**Results on maximum atomic spin moment and maximum gap near the Fermi level for point defects in crystals that contain oxygen**

The following table gives calculated values for 13 point defects in crystals that contain oxygen. The maximum atomic spin moment and maximum gap near the Fermi level were computed with r2SCAN, and all runs were performed with VASP 6.6.1. Prior to these calculations, the crystal structures had been relaxed with PBE.

| crystal | crystal structure | defect | max. spin moment of an atom (μB) | max. gap near the Fermi level (eV) |
|---|---|---|---|---|
| HfGeO4 | Cmmm | 25% N | 0.580 | 0.5 |
| Cs2O | R-3m | Cs vacancy, cell of 35 atoms | 0.199 | 0.8 |
| WMoO6 | P4mm | O interstitial, cell of 33 atoms | 1.497 | 1.0 |
| MgO | rock salt | H interstitial, cell of 33 atoms | 0.299 | 2.0 |
| MgZnO2 | P3m1 | Zn vacancy, cell of 35 atoms | 0.301 | 2.3 |
| BaSrTi2O6 | Imm2 | Ti vacancy, cell of 29 atoms | 0.441 | 2.4 |
| BaTiO3 | R3m | Ba vacancy, +1.2% biaxial strain in the (0001) plane, cell of 34 atoms | 0.132 | 2.8 |
| ZrO2 | P2_1/c | 25% Nb | 0.715 | 3.0 |
| MgGeO3 | R32 | Ge vacancy, cell of 39 atoms | 0.528 | 3.0 |
| SiO2 | P4_12_12 | Si vacancy, cell of 23 atoms | 0.815 | 3.9 |
| Al2O3 | R-3c | Al vacancy, cell of 39 atoms | 0.449 | 6.0 |
| Li3PO4 | Pmn2_1 | Si-doped, cell of 32 atoms | 0.216 | 6.3 |
| BeO | wurtzite | Be vacancy, +2.4% biaxial strain in the (0001) plane, cell of 35 atoms | 0.369 | 7.1 |

Within this set of crystals, the maximum gap near the Fermi level gives no reliable indication of the maximum atomic spin moment.